### Comparing mean nearest-neighbour distance and density of states near the Fermi level among crystals that contain germanium

The following table gives calculated values for the mean nearest-neighbour distance and density of states near the Fermi level of 8 crystals that contain germanium. The calculations were carried out in VASP with revTPSS.

| crystal | structure | mean nearest-neighbour distance (Å) | DOS within 0.2 eV of the Fermi level (states/eV per atom) |
|---|---|---|---|
| Co2Pt2SiGe3 | Pm | 2.35 | 0.203 |
| Ge5Pb | I-4m2 | 2.54 | 0.099 |
| CaAl2Ge2 | P-3m1 | 2.64 | 0.120 |
| Ge2SnPb | R3m | 2.68 | 0.111 |
| Ni3RuSi2Ge2 | Pm | 2.33 | 0.236 |
| VGe2Sb | R3m | 2.57 | 0.746 |
| LaAl2Ge2 | P-3m1 | 2.67 | 0.363 |
| Ti2VSi4Ge2 | C222 | 2.54 | 0.340 |

Among these crystals, the density of states near the Fermi level is highest for VGe2Sb and lowest for Ge5Pb, with values of 0.746 states/eV per atom and 0.099 states/eV per atom respectively. We find no clear connection between mean nearest-neighbour distance and density of states near the Fermi level among these crystals.